Calculations with PBE in GPAW were carried out for 8 films with (110) faces, and the resulting density of states near the Fermi level and work function are tabulated below. The calculations were based on structures previously relaxed with PBEsol.

| crystal | crystal structure | film | DOS within 0.2 eV of the Fermi level (states/eV per atom) | work function (eV) |
|---|---|---|---|---|
| Au(110) | – | 13 Å, Au at the surface | 0.28 | 4.963 |
| ZnGaNi2(110) | – | 8 Å, Ga at the surface | 0.53 | 4.717 |
| Nb(110) | bcc | 18.5 Å | 1.38 | 4.508 |
| Ti2AlMo(110) | Heusler | 6.7 Å | 1.11 | 4.469 |
| MoAs(110) | I4_1md | 7.1 Å | 0.96 | 4.370 |
| Li2AlAg(110) | F-43m | 11.0 Å | 0.39 | 3.779 |
| HfTaC2(110) | P4/mmm | 9.0 Å | 0.21 | 3.440 |
| Ti(110) | fcc | 14.3 Å | 1.57 | 3.325 |

The largest work function in the table is found for Au(110) (4.963 eV), the smallest for Ti(110) (3.325 eV). Sorting by the work function does not bring the density of states near the Fermi level into any recognisable order.